**Computed defect formation energy and gap between filled and empty levels across sulfur interstitials in crystals that contain sulfur**

The table below lists the calculated defect formation energy and gap between filled and empty levels of 7 sulfur interstitials in crystals that contain sulfur. All values were obtained with PBE in GPAW 26.7.0.

| crystal | crystal structure | defect | defect formation energy (eV) | gap between filled and empty levels (eV) |
|---|---|---|---|---|
| PbSnS2 | R-3m | S interstitial, cell of 29 atoms | 1.443 | 0.1 |
| GaInS3 | R3c | S interstitial, cell of 31 atoms | 1.264 | 0.2 |
| Sn2SeS3 | Ima2 | S interstitial, cell of 25 atoms | 1.060 | 0.2 |
| Zn4TeSe2S | P3m1 | S interstitial, cell of 33 atoms | 1.384 | 0.5 |
| CdZnS2 | P6_3mc | S interstitial, cell of 33 atoms | 1.612 | 0.9 |
| Zn3Se2S | P3m1 | S interstitial, cell of 25 atoms | 1.957 | 1.0 |
| Na2S | antifluorite | S interstitial, cell of 49 atoms | 4.144 | 2.0 |

There is a general tendency for the defect formation energy to be higher in crystals whose gap between filled and empty levels is larger. An exception is found in the S interstitial in GaInS3 and the S interstitial in PbSnS2. The gap between filled and empty levels is 0.2 eV for the S interstitial in GaInS3 and 0.1 eV for the S interstitial in PbSnS2, so the S interstitial in GaInS3 has the larger gap between filled and empty levels, while its defect formation energy, 1.264 eV, is lower than that of the S interstitial in PbSnS2, 1.443 eV. Among these crystals, the S interstitial in Na2S has the largest gap between filled and empty levels (2.0 eV), while the S interstitial in PbSnS2 has the smallest (0.1 eV).

All defects considered are neutral. Their energies are given for atoms exchanged with the pure elements.